Here we have 12 point defects in crystals that contain magnesium. For each one, the defect formation energy, maximum atomic spin moment and maximum gap near the Fermi level were calculated with PBE in GPAW.

| crystal | crystal structure | defect | defect formation energy (eV) | max. spin moment of an atom (μB) | max. gap near the Fermi level (eV) |
|---|---|---|---|---|---|
| Mg3ZnF8 | Pmmm | Mg vacancy (site 3 of 3), cell of 35 atoms | 11.94 | 0.275 | 5.5 |
| MgZnGeO4 | I2_12_12_1 | Mg vacancy, cell of 27 atoms | 8.92 | 0.202 | 2.5 |
| Mg5ZnO6 | P2/m | Mg vacancy (site 2 of 3), cell of 23 atoms | 8.04 | 0.159 | 3.6 |
| MgZn2O3 | Cmc2_1 | Mg vacancy, cell of 23 atoms | 7.92 | 0.241 | 1.5 |
| Mg4Si3SnN8 | C2 | Mg vacancy (site 3 of 3), cell of 31 atoms | 5.98 | 0.164 | 1.9 |
| Mg5Zn2O7 | C2/m | Zn vacancy, cell of 27 atoms | 4.66 | 0.191 | 3.2 |
| MgTe | Cmc2_1 | Mg vacancy, +1.5% biaxial strain in the (10-10) plane, cell of 31 atoms | 4.05 | 0.184 | 2.0 |
| Mg2SiGeN4 | Pc | N vacancy (site 3 of 4), cell of 31 atoms | 3.85 | 0.140 | 1.8 |
| LiMgH3 | R3c | Li-on-Mg antisite, cell of 70 atoms | 2.27 | 0.029 | 3.9 |
| MgSnP2 | I-42d | P vacancy, cell of 31 atoms | 1.80 | 0.083 | 0.7 |
| CaMgH4 | P2_1/m | H vacancy (site 3 of 4), cell of 23 atoms | 1.27 | 0.056 | 0.7 |
| Y2MgTe4 | P-6m2 | Y-on-Mg antisite, cell of 28 atoms | -0.58 | 0.102 | 1.1 |

The maximum atomic spin moment and the defect formation energy tend to move together. A larger maximum atomic spin moment usually comes with a higher defect formation energy. There can be exceptions. Not every pair follows this. For the Zn vacancy in Mg5Zn2O7, the maximum atomic spin moment is 0.191 μB, above the 0.159 μB of the Mg vacancy in Mg5ZnO6. But the defect formation energy of the Zn vacancy in Mg5Zn2O7 is 4.66 eV, which is lower than the 8.04 eV of the Mg vacancy in Mg5ZnO6.

One more exception involves the Y-on-Mg antisite in Y2MgTe4 and the Li-on-Mg antisite in LiMgH3. On maximum atomic spin moment, the Y-on-Mg antisite in Y2MgTe4 is ahead with the larger value: 0.102 μB against 0.029 μB. On defect formation energy, though, the Y-on-Mg antisite in Y2MgTe4 comes out lower: -0.58 eV against 2.27 eV. The Mg vacancy in Mg3ZnF8 has the largest maximum atomic spin moment here, 0.275 μB. The Li-on-Mg antisite in LiMgH3 has the smallest, 0.029 μB.

We treat the defects as neutral. Each energy assumes the atoms come from or go to the pure elements.